For this comparison I took 11 crystals that contain lead and calculated their volume per atom and density with PBE, using VASP. The mean atomic mass in the table follows from the formula alone, not from any calculation.

```
crystal                    volume per atom (Å³)  mean atomic mass (u)  density (g/cm³)
MoPbH3 (cubic perovskite)                 10.82                    61            9.401
AgPbF4 (P6/mmm)                           13.92                    65            7.775
PbB2 (P-6m2)                              14.47                    76            8.753
PbB4 (Im-3m)                              16.32                    50            5.096
SnPbO2 (P2_1/m)                           20.68                    89            7.185
PbB (wurtzite)                            20.93                   109            8.648
PbO (Pbcm)                                21.87                   112            8.473
ZnSi2Pb2 (I4/mmm)                         23.08                   107            7.712
Sn2PbS3 (Cm)                              26.16                    90            5.722
FePb (zinc blende)                        29.39                   132            7.431
PbSe (P6_3mc)                             31.25                   143            7.603
```

I see a general tendency for the mean atomic mass to be higher when the volume per atom is larger. It is a tendency, not a law. The tendency does not hold for PbB4 compared with AgPbF4. Although the volume per atom of PbB4 is larger (16.32 Å³ against 13.92 Å³), its mean atomic mass, 50 u, is lower than the 65 u of AgPbF4. A second exception involves Sn2PbS3 and PbB: Sn2PbS3 has the larger volume per atom (26.16 Å³ against 20.93 Å³), yet its mean atomic mass of 90 u is lower than the 109 u of PbB. Of all the crystals in the table, PbSe has the largest volume per atom, 31.25 Å³. The smallest volume per atom, 10.82 Å³, belongs to MoPbH3.